## Crystals of space group P4/mmm that contain fluorine: computed density and volume per atom

For 8 crystals of space group P4/mmm that contain fluorine, density and volume per atom were calculated with PBE in GPAW 26.7.0. The table sums up what came out. Keep in mind that the mean atomic mass is taken from the formula rather than calculated.

```
crystal    density (g/cm³)  mean atomic mass (u)  volume per atom (Å³)
Pb2SbF               8.100                   139                 28.45
CuGePF               5.067                    47                 15.25
Ba2SbF               4.848                   104                 35.57
Cs2WCl2F4            4.540                    66                 24.24
Sr2SbF               4.362                    79                 30.07
Ca2SbF               3.618                    55                 25.35
CaMgF4               3.188                    23                 12.19
K2NaScF6             2.688                    26                 16.07
```

Sorting by volume per atom mostly sorts by mean atomic mass as well: crystals with a larger volume per atom generally show a higher mean atomic mass. Compare Ba2SbF with Pb2SbF: Ba2SbF has the larger volume per atom, 35.57 Å³ against 28.45 Å³, and still its mean atomic mass is lower, 104 u against 139 u.

For Ca2SbF 25.35 Å³, Sr2SbF 30.07 Å³, Ba2SbF 35.57 Å³, with one element stepping down the periodic table, the volume per atom goes up at every step. The volume per atom is largest for Ba2SbF, at 35.57 Å³, and smallest for CaMgF4, at 12.19 Å³.

One thing to remember: with PBE, volumes are usually a bit larger than measured, and densities a bit lower.